### Outward shift of the neighbours, defect formation energy and maximum shift of a host atom of point defects in crystals that contain carbon

This table presents the outward shift of the neighbours, defect formation energy and maximum shift of a host atom of 12 point defects in crystals that contain carbon. The values were computed with PET-OMAD-S using UPET.

```
crystal   crystal structure                                              defect  mean outward shift of neighbours (Å)  defect formation energy (eV)  max. shift of a host atom (Å)
TaSi5C6                P3m1                 Si-on-Ta antisite, cell of 48 atoms                                 -0.14                          -0.4                           0.19
Ta7NbC8                C2/m          Ta vacancy (site 1 of 4), cell of 31 atoms                                  0.02                           4.4                           0.08
TaSiC2                 P3m1          Si vacancy (site 4 of 4), cell of 47 atoms                                  0.29                           7.3                           0.35
SnGeSiC                P3m1                 Sn-on-Ge antisite, cell of 36 atoms                                  0.11                           0.9                           0.14
LiB2C4                 Cmmm                   C-on-B antisite, cell of 28 atoms                                 -0.07                          -1.1                           0.08
Si4SnC5                 R3m   Sn-on-Si antisite (site 3 of 4), cell of 30 atoms                                  0.20                           2.3                           0.26
CrMoCN                P-6m2                   C-on-N antisite, cell of 32 atoms                                  0.00                           1.1                           0.02
ZrHfC2                 R-3m                        Hf vacancy, cell of 27 atoms                                  0.13                           9.5                           0.13
Zr2HfCN2               P3m1                        Hf vacancy, cell of 23 atoms                                  0.10                           5.7                           0.12
Ga2CO                  P3m1  Ga vacancy (next to 1 C and 3 O), cell of 35 atoms                                  0.50                           0.6                           0.96
SiC                  P6_3mc           C vacancy (site 1 of 3), cell of 47 atoms                                  0.08                           3.3                           0.09
Ta3NbC4                R-3m          Ta vacancy (site 1 of 2), cell of 31 atoms                                  0.02                           4.5                           0.08
```

Among the crystals in the table, the Ga vacancy in Ga2CO has the largest maximum shift of a host atom, at 0.96 Å, while the C-on-N antisite in CrMoCN has the smallest, at 0.02 Å. A larger outward shift of the neighbours is usually accompanied by a larger maximum shift of a host atom in this table. Not every pair follows the trend. The C vacancy in SiC, whose outward shift of the neighbours is larger than that of the Si-on-Ta antisite in TaSi5C6 (0.08 Å versus -0.14 Å), has a maximum shift of a host atom of 0.09 Å, which is smaller than the 0.19 Å found for the Si-on-Ta antisite in TaSi5C6. The energies listed refer to neutral defects and to exchange of atoms with the pure elements.